Crystals of space group I4_1/amd, calculated Fermi velocity and density

The table below lists Fermi velocity and density for 6 crystals of space group I4_1/amd, calculated with PBE in VASP.

| crystal | mean Fermi velocity (×10⁵ m/s) | density (g/cm³) |
|---|---|---|
| PdPt | 2.63 | 16.26 |
| CuPt | 2.83 | 15.34 |
| CoCu | 2.84 | 8.91 |
| FeCu | 3.24 | 8.39 |
| AlAg | 10.38 | 6.59 |
| Ge | 13.15 | 6.21 |

Density and Fermi velocity rank these crystals in exactly opposite orders. At the top of the density range is PdPt with 16.26 g/cm³. At the bottom is Ge with 6.21 g/cm³.